Results for crystals of space group Pmm2: band gaps

The band gaps of 7 crystals of space group Pmm2 were obtained from r2SCAN calculations performed with VASP 6.6.1 and are collected in the table. The geometries used were obtained from a preceding relaxation with rev-vdW-DF2. The mean atomic mass is not a result of the calculations but follows directly from the chemical formula.

| crystal | mean atomic mass (u) | band gap (eV) |
|---|---|---|
| TaPb2BiO6 | 90 | 1.610 |
| Cd4Se3S | 90 | 0.259 |
| TaPb2SbO6 | 81 | 0.793 |
| TaPb2AsO6 | 77 | 0.000 |
| Ba2TaBiO6 | 76 | 2.140 |
| B2AsN | 28 | 0.774 |
| AlB3P2N2 | 19 | 0.761 |

The band gap ranges from 0.000 eV for TaPb2AsO6 to 2.140 eV for Ba2TaBiO6. No clear relation between the mean atomic mass and the band gap is apparent in this table. Along the series TaPb2AsO6 0.000 eV, TaPb2SbO6 0.793 eV, TaPb2BiO6 1.610 eV, obtained by replacing one element with its heavier group homologues, a steady rise in the band gap is observed.